# Calculated density and formation energy of crystals that contain bismuth

The table below gives the density and formation energy of 6 crystals that contain bismuth. All values were obtained from r2SCAN calculations carried out in VASP.

```
crystal,structure,density (g/cm³),formation energy (eV/atom)
AgBi,NiAs type,10.26,0.1147
Cu5AuSn4Bi2,Cm,9.58,0.0345
InAu4Bi,R3,14.78,-0.0391
Bi2O3,P-4b2,8.35,-1.0496
Ba2TaBiO6,R-3,7.99,-2.8085
La2AlBiO6,C2/m,7.36,-2.9595
```

The highest density in the table is that of InAu4Bi (14.78 g/cm³), and the lowest is that of La2AlBiO6 (7.36 g/cm³). Broadly speaking, the formation energy follows the density: where one is higher, the other is usually higher. InAu4Bi and AgBi depart from this pattern: with 14.78 g/cm³ against 10.26 g/cm³, InAu4Bi has the higher density, yet its formation energy of -0.0391 eV/atom is lower than the 0.1147 eV/atom found for AgBi. The mean density is 7.90 g/cm³ for the 3 crystals that contain oxygen and 11.54 g/cm³ for those that do not.